**Calculated minimum direct gap and lattice parameter a of crystals of space group R-3**

Calculated values of minimum direct gap and lattice parameter a for 16 crystals of space group R-3 are collected in the table. All calculations used r2SCAN+D3(BJ) and were run in the unnamed plane-wave code.

```
crystal	minimum direct gap (eV)	a (Å)
GaInS3	1.3	6.334
SiBiTe3	1.1	7.297
Lu2O3	4.3	5.674
HfCdO3	3.8	5.507
La2MgTiO6	3.8	5.572
HfZnO3	4.9	5.322
MgGeO3	5.1	4.929
Al2O3	7.0	4.789
La2MgHfO6	5.0	5.715
NaNbO3	4.6	5.326
MgPSe3	2.5	6.380
LiNbO3	4.4	5.189
ZnGeO3	3.4	4.954
KNbO3	4.5	5.443
Al3GaO6	5.9	4.859
ScSiSe3	1.6	6.482
```

The minimum direct gap broadly decreases as the lattice parameter a increases across the table. Compared with ZnGeO3, La2MgHfO6 has a larger lattice parameter a (5.715 Å against 4.954 Å) but a larger minimum direct gap (5.0 eV against 3.4 eV), contrary to the trend. No crystal in the table exceeds Al2O3 in minimum direct gap, at 7.0 eV, and none falls below SiBiTe3, at 1.1 eV.